What follows is a table of distance to the site's neighbours, change in volume per atom and substitution energy for 9 lead-doped crystals that contain arsenic, computed with PBEsol in GPAW.

```
crystal	crystal structure	defect	mean distance to neighbours (Å)	change in volume (%)	substitution energy (eV)
AlGaInAs3	Pm	Pb-doped, cell of 24 atoms	2.734	3.6	1.61
AlGaIn2As4	R3m	Pb-doped, cell of 32 atoms	2.739	2.6	1.29
AlGa3Sb2As2	P-4m2	Pb-doped, cell of 32 atoms	2.871	2.4	1.24
GaIn3As4	R3m	Pb-doped, cell of 32 atoms	2.762	2.4	1.04
Al4As3P	Pmm2	Pb-doped, cell of 32 atoms	2.733	2.2	2.10
Ga8SbAs7	R3m	Pb-doped, cell of 48 atoms	2.721	1.8	1.44
AlInAsP	Pm	Pb-doped, cell of 24 atoms	2.701	1.6	1.45
Al5B2As5P2	R3m	Pb-doped, cell of 42 atoms	2.679	1.4	2.39
CdSnAs2	I-42d	Pb-doped, cell of 32 atoms	2.701	0.6	0.63
```

As a rough guide, the crystals whose change in volume per atom is larger are mostly also the ones whose distance to the site's neighbours is larger. Compare Pb-doped AlGaInAs3 with Pb-doped AlGa3Sb2As2: the change in volume per atom is 3.6 % for Pb-doped AlGaInAs3 and 2.4 % for Pb-doped AlGa3Sb2As2, so Pb-doped AlGaInAs3 has the larger change in volume per atom. Even so, its distance to the site's neighbours of 2.734 Å is smaller than the 2.871 Å of Pb-doped AlGa3Sb2As2.

The defects are neutral, and their energies refer to atoms exchanged with the pure elements.